**Films that contain nitrogen: surface energy and mean nearest-neighbour distance**

Here we have 10 films that contain nitrogen, and the table gives their surface energy and mean nearest-neighbour distance as we calculate them with PET-OMAD-S in UPET.

\begin{tabular}{lrrrr}
\hline
crystal & crystal structure & film & surface energy (J/m²) & mean nearest-neighbour distance (Å) \\
\hline
Sc5AlN6(100) & C2/m & 20.1 Å & 1.2 & 2.15 \\
WN(10-10) & wurtzite & 10.1 Å & 1.3 & 2.01 \\
ScAlN2(11-20) & P3m1 & 6.7 Å & 1.5 & 1.89 \\
Ge2N2O(010) & Cmc2\_1 & 8.8 Å & 1.6 & 1.77 \\
GaIn2N3(100) & Cmc2\_1 & 5.2 Å & 1.6 & 2.00 \\
MgSiN2(100) & Pna2\_1 & 7.9 Å & 1.9 & 1.77 \\
HfTaN2(11-20) & P-6m2 & 4.5 Å & 2.5 & 2.05 \\
Sc3In2N5(100) & C2/m & 9.3 Å & 2.8 & 2.10 \\
ZrHfN2(010) & C2/m & 6.4 Å & 2.8 & 2.13 \\
TiN(110) & rock salt & 10.5 Å & 3.0 & 2.04 \\
\hline
\end{tabular}

Knowing the mean nearest-neighbour distance of a crystal here tells us little about its surface energy.